# Crystals with the spinel structure that contain oxygen and their calculated formation energy, maximum zone-centre phonon frequency without LO shift and lattice parameter a

Listed below are the formation energy, maximum zone-centre phonon frequency without LO shift and lattice parameter a of 8 crystals with the spinel structure that contain oxygen. The numbers come from calculations with PBEsol as the method and Quantum ESPRESSO 7.5 as the code.

| crystal | formation energy (eV/atom) | max. phonon at Γ, no LO shift (cm⁻¹) | a (Å) |
|---|---|---|---|
| K2MoO4 | −2.1207 | 892.11 | 9.879 |
| In2CdO4 | −1.5289 | 584.92 | 9.180 |
| Na2MoO4 | −2.0971 | 896.04 | 9.095 |
| ZnIn2O4 | −1.5956 | 580.35 | 8.911 |
| MgIr2O4 | −1.0432 | 568.78 | 8.649 |
| Ga2CdO4 | −1.7194 | 696.21 | 8.626 |
| CdAl2O4 | −2.5070 | 761.63 | 8.395 |
| Al2CoO4 | −2.3949 | 753.44 | 8.093 |

In most pairs of crystals, the one with the higher formation energy has the lower maximum zone-centre phonon frequency without LO shift. Na2MoO4 and CdAl2O4 go against this tendency: Na2MoO4 has the higher formation energy (−2.0971 eV/atom against −2.5070 eV/atom), yet its maximum zone-centre phonon frequency without LO shift is higher, 896.04 cm⁻¹ against 761.63 cm⁻¹. The highest formation energy in this set belongs to MgIr2O4 (−1.0432 eV/atom) and the lowest to CdAl2O4 (−2.5070 eV/atom).